Crystals of space group R-3m that contain silicon: calculated volume per atom and maximum atomic spin moment

The following table gives calculated values for the volume per atom and maximum atomic spin moment of 13 crystals of space group R-3m that contain silicon. The calculations were carried out in VASP with PBE.

| crystal | volume per atom (Å³) | max. spin moment of an atom (μB) |
|---|---|---|
| Mn4CrCo10Si5 | 11.14 | 3.0 |
| GaFe4Co8Si3 | 11.27 | 2.8 |
| Mn4Co9Ru2Si5 | 11.48 | 3.0 |
| Mn4Ga3Co8Si | 11.53 | 2.8 |
| Fe2Co4SiSb | 12.24 | 2.7 |
| Fe6HgSi4 | 12.58 | 1.8 |
| LaFe12Si6 | 13.29 | 2.3 |
| Co3AuSi6 | 13.74 | 0.0 |
| Fe3AuSi6 | 13.88 | 0.0 |
| Y4Co9Si5 | 14.17 | 0.0 |
| InCo3Si6 | 14.30 | 0.0 |
| Y2Al6CoSi4 | 18.95 | 0.0 |
| K4Ni6AuSi2 | 19.78 | 0.0 |

Among these crystals, the volume per atom is largest for K4Ni6AuSi2 and smallest for Mn4CrCo10Si5, with values of 19.78 Å³ and 11.14 Å³ respectively. The table suggests an inverse connection between maximum atomic spin moment and volume per atom. Crystals with a larger maximum atomic spin moment usually show a smaller volume per atom. Not every crystal fits this picture. For Mn4Co9Ru2Si5 the maximum atomic spin moment is 3.0 μB, which is larger than the 2.8 μB of GaFe4Co8Si3, but for GaFe4Co8Si3 the volume per atom is 11.27 Å³, and that of Mn4Co9Ru2Si5, 11.48 Å³, is larger.